**Table of Poisson's ratio, elastic constant C12, elastic constant C33 and Young's modulus for crystals of space group R3m**

Each row of the table is one of 17 crystals of space group R3m. The columns give the Poisson's ratio, elastic constant C12, elastic constant C33 and Young's modulus. All entries were obtained with PET-OMAD-S in UPET 0.3.1.

| crystal | Poisson's ratio | C12 (GPa) | C33 (GPa) | Young's modulus (GPa) |
|---|---|---|---|---|
| CdRuBiP | 0.4169 | 61 | 84.6 | 35.8 |
| ZnHgTeSe | 0.3482 | 33 | 88.3 | 42.8 |
| GePb2C2 | 0.3470 | 54 | 116.8 | 64.3 |
| Zn2Hg2Te3Se | 0.3417 | 33 | 82.8 | 43.7 |
| Ge4SnPb4C | 0.3276 | 36 | 87.0 | 48.1 |
| Zn4HgTe5 | 0.3176 | 33 | 85.3 | 50.7 |
| ZnIn4As4S | 0.3076 | 38 | 101.8 | 63.0 |
| In8As4P3N | 0.3060 | 42 | 112.7 | 70.8 |
| Mo2Si5C7 | 0.2960 | 126 | 479.4 | 265.6 |
| B5As2PN2 | 0.2954 | 178 | 496.9 | 225.3 |
| Si3Ge5Sn2 | 0.2881 | 41 | 120.3 | 79.8 |
| Si3Sn | 0.2875 | 46 | 131.5 | 88.7 |
| GaIn3Sb4 | 0.2863 | 27 | 80.4 | 54.1 |
| Ga3In2As4P | 0.2798 | 39 | 121.7 | 80.2 |
| AlGa3P3N | 0.2626 | 57 | 197.6 | 137.2 |
| TiMoCN | 0.2620 | 171 | 474.3 | 407.7 |
| Si7Ge3 | 0.2590 | 51 | 157.9 | 117.5 |

- The table shows a tendency. A higher Young's modulus usually comes with a lower Poisson's ratio.
- An exception appears with Mo2Si5C7 and Ga3In2As4P. With 265.6 GPa, Mo2Si5C7 has the higher Young's modulus, while Ga3In2As4P has 80.2 GPa. The Poisson's ratio of Mo2Si5C7, 0.2960, is higher than the 0.2798 of Ga3In2As4P.
- No crystal in the table exceeds the Poisson's ratio of CdRuBiP, which is 0.4169. None falls below that of Si7Ge3, which is 0.2590.
- The 3 crystals that contain gallium have a mean Poisson's ratio of 0.2762. The others have a mean of 0.3143.